### Calculated surface energy, mean nearest-neighbour distance and density of states near the Fermi level of films that contain titanium

Calculated values of surface energy, mean nearest-neighbour distance and density of states near the Fermi level are given below for 7 films that contain titanium. All calculations used LDA and were run in Quantum ESPRESSO.

| crystal | crystal structure | film | surface energy (J/m²) | mean nearest-neighbour distance (Å) | DOS within 0.2 eV of the Fermi level (states/eV per atom) |
|---|---|---|---|---|---|
| TiVCN(11-20) | R3m | 7.3 Å | 3.4 | 1.945 | 0.547 |
| TiVCo2Si2(010) | P2_1/m | 7.2 Å | 3.2 | 2.273 | 1.107 |
| TiMoN2(10-10) | P-3m1 | 7.3 Å | 2.5 | 2.055 | 0.569 |
| TiSi2(001) | Fddd | 6.3 Å | 2.2 | 2.509 | 0.869 |
| TiNiCu(110) | I4mm | 8.7 Å | 2.1 | 2.403 | 0.585 |
| HfTiN2(110) | P4/mmm | 4.3 Å | 1.8 | 2.084 | 0.512 |
| ZrTi4N5(110) | I4/mmm | 8.5 Å | 1.6 | 2.023 | 0.472 |

On the whole, crystals with a higher density of states near the Fermi level also have a larger mean nearest-neighbour distance. Compare TiVCN(11-20) with HfTiN2(110): density of states near the Fermi level 0.547 states/eV per atom against 0.512 states/eV per atom, mean nearest-neighbour distance 1.945 Å against 2.084 Å. Here the higher density of states near the Fermi level comes with a smaller mean nearest-neighbour distance, contrary to the tendency.

Averaged over the 4 crystals that contain nitrogen, the density of states near the Fermi level is 0.525 states/eV per atom. For the others the mean is 0.854 states/eV per atom. For density of states near the Fermi level, the extremes are TiVCo2Si2(010) at 1.107 states/eV per atom and ZrTi4N5(110) at 0.472 states/eV per atom, the former being the highest and the latter the lowest in the table.